The formation energy and density of states near the Fermi level of crystals that contain silver

The table below gives the formation energy and density of states near the Fermi level of 15 crystals that contain silver, calculated with LDA in CP2K. The mean atomic mass in the table is not a calculated result. It follows directly from the chemical formula.

```
crystal	formation energy (eV/atom)	DOS within 0.2 eV of the Fermi level (states/eV per atom)	mean atomic mass (u)
ScAg (CsCl type)	-0.3566	0.8	76
CuAg5Sn2 (Pm)	0.0261	0.3	105
Ga4Ag (P-6m2)	0.0467	0.3	77
MgAgSb (half-Heusler)	-0.2492	0.2	85
Ag2PS4N (Cm)	0.0851	0.4	49
NiCu4AgSn2 (Pm)	0.0431	0.4	82
NiAg2Sn (Pm)	0.0706	0.4	98
GaAgTe2 (P-42_1m)	-0.0330	0.5	108
Ni2AgGe (Heusler)	-0.0196	0.6	74
NiCu2Ag (P2)	0.1376	0.5	73
In2NiCu2Ag3 (R3m)	0.0168	0.3	92
Al4Ag (P-6m2)	-0.0037	0.4	43
MgAgBi (half-Heusler)	-0.1633	0.2	114
AgSn (NiAs type)	0.0406	0.4	113
MgAgAs (half-Heusler)	-0.2299	0.1	69
```

The formation energy runs from -0.3566 eV/atom for ScAg up to 0.1376 eV/atom for NiCu2Ag. The formation energy and the density of states near the Fermi level of these crystals do not follow each other in any clear way.